**Results for crystals of the Cu3Au type: Debye temperature and minimum optical phonon frequency**

The Debye temperature and minimum optical phonon frequency in this table rest on calculations with PBE in CP2K 2026.2 and cover 10 crystals of the Cu3Au type. The mean atomic mass does not come from the calculations. It follows from the formula.

\begin{tabular}{lrrr}
\hline
crystal & elastic Debye temperature (K) & min. optical phonon at Γ (cm⁻¹) & mean atomic mass (u) \\
\hline
Pd3Ru & 367 & 156.07 & 105.1 \\
NbCo3 & 551 & 181.98 & 67.4 \\
TiAl3 & 595 & 252.90 & 32.2 \\
Ru3Sb & 324 & 40.50 & 106.2 \\
RhRu3 & 554 & 118.73 & 101.5 \\
Zn3Au & 152 & 90.88 & 98.3 \\
PtMo3 & 400 & 135.38 & 120.7 \\
TaRu3 & 418 & 115.54 & 121.0 \\
Pt3Sn & 244 & 83.48 & 176.0 \\
InCd3 & 83 & 52.34 & 113.0 \\
\hline
\end{tabular}

At 595 K, the Debye temperature of TiAl3 is the highest in the table. The lowest Debye temperature belongs to InCd3, with 83 K. A higher minimum optical phonon frequency generally goes along with a higher Debye temperature in this table, although the trend is not strict. Compared with RhRu3, Pd3Ru has a higher minimum optical phonon frequency (156.07 cm⁻¹ against 118.73 cm⁻¹) and still a Debye temperature that is lower (367 K against 554 K). The tendency fails for Zn3Au and Ru3Sb too. Here Zn3Au has the higher minimum optical phonon frequency, 90.88 cm⁻¹ against 40.50 cm⁻¹, but its Debye temperature (152 K) is lower than that of Ru3Sb (324 K).